Take 11 crystals that contain strontium. Their mean nearest-neighbour distance and band gap, as listed below, were obtained from PBE+rVV10L calculations in VASP 6.6.1.

```
crystal             mean nearest-neighbour distance (Å)  band gap (eV)
SrZrBr2O2 (P4mm)                                 2.5033          2.112
SrTiO3 (R3m)                                     2.0685          1.990
SrTiO3 (Amm2)                                    2.0714          1.915
Sr2TiSnO6 (P4/mmm)                               2.1421          1.847
SrTe (rock salt)                                 3.3393          1.657
SrZn2P2 (P-3m1)                                  2.5794          0.807
SrZn2As2 (P-3m1)                                 2.6722          0.262
BaSrZr2S6 (P-6m2)                                2.7231          0.000
BaSrZr2Te6 (P-6m2)                               3.0895          0.000
BaSrZr2Se6 (P-6m2)                               2.8607          0.000
SrCdHg2 (Heusler)                                3.2506          0.000
```

Now compare the band gap with the mean nearest-neighbour distance. Crystals whose band gap is larger mostly have a smaller mean nearest-neighbour distance. This is a tendency, not a strict rule. Not every pair follows this. For SrTe, the band gap is 1.657 eV, above the 0.000 eV of BaSrZr2S6. But the mean nearest-neighbour distance of SrTe is 3.3393 Å, which is larger than the 2.7231 Å of BaSrZr2S6.

SrTe has the largest mean nearest-neighbour distance here, 3.3393 Å. SrTiO3 (R3m) has the smallest, 2.0685 Å. Look at BaSrZr2S6 2.7231 Å, BaSrZr2Se6 2.8607 Å, BaSrZr2Te6 3.0895 Å. Only one element changes, going down a group. The mean nearest-neighbour distance grows at every step.